We calculated the product of resistivity and mean free path and bulk modulus of 17 crystals that contain oxygen with PBEsol in VASP. The results are collected in the table below.

| crystal | resistivity × mean free path (×10⁻¹⁶ Ω m²) | bulk modulus (GPa) |
|---|---|---|
| Y2Sc2O (P4/mmm) | 12.5 | 75 |
| SrCuO2 (P4/mmm) | 20.3 | 123 |
| La4O (Pm-3m) | 10.3 | 53 |
| IrO2 (rutile) | 12.1 | 301 |
| Ag2O (CdI2 type) | 10.1 | 125 |
| Hf2CO (P-3m1) | 19.2 | 228 |
| RhO2 (rutile) | 11.0 | 269 |
| ZrHfCO (P3m1) | 21.2 | 221 |
| IrRuO4 (Cmmm) | 14.0 | 294 |
| RbO2 (I4/mmm) | 13.4 | 26 |
| Y4O (Pm-3m) | 11.3 | 66 |
| CuO (P4_2/mmc) | 11.8 | 164 |
| Y3MgO (Pm-3m) | 17.7 | 74 |
| Lu4O (Pm-3m) | 10.7 | 74 |
| La3MgO (Pm-3m) | 12.3 | 62 |
| AgO (P4_2/mmc) | 16.8 | 122 |
| Lu3MgO (Pm-3m) | 19.2 | 82 |

In this table, the product of resistivity and mean free path and the bulk modulus show no clear relation. Compare IrO2 and La3MgO. Their products of resistivity and mean free path are close, 12.1 ×10⁻¹⁶ Ω m² against 12.3 ×10⁻¹⁶ Ω m². Their bulk moduli are not: 301 GPa against 62 GPa.